The table below lists the volume per atom and density of states near the Fermi level of 18 crystals that contain lithium, and every value in it was calculated with PBEsol in VASP 6.6.1.

```
crystal             volume per atom (Å³)  DOS within 0.2 eV of the Fermi level (states/eV per atom)
Li2HfMoO4 (P-6m2)                    9.6                                                      0.647
Li2ZrMoO4 (P-6m2)                    9.8                                                      0.653
LiAuH2O2 (Pm)                       10.1                                                      0.095
LiAgIr2O6 (R3)                      10.6                                                      0.625
KLiVF6 (F-43m)                      13.3                                                      0.785
Li2NbAuO4 (P-6m2)                   13.4                                                      0.238
Li3Ni (P6_3/mmc)                    13.5                                                      0.345
LiTlNi2 (P6_3/mmc)                  14.1                                                      0.611
CaLiNiP2 (I-4m2)                    14.5                                                      0.256
Li3Cd (Fm-3m)                       17.7                                                      0.445
Li3In (I4/mmm)                      17.9                                                      0.378
CaLi2ZrAs4 (P4mm)                   18.6                                                      0.335
NaLiTa2S6 (Cmmm)                    19.7                                                      0.185
LiCu4Sb2P (P4/mmm)                  20.0                                                      0.406
Li4Mg (C2/m)                        20.1                                                      0.503
LiErAg2 (P4/mmm)                    20.4                                                      2.021
LiHg3 (Cu3Au type)                  20.7                                                      0.318
KLiWCl6 (F-43m)                     24.1                                                      0.970
```

Sorting the table by density of states near the Fermi level leaves the values of volume per atom in no recognisable order, so the two appear unrelated in this set.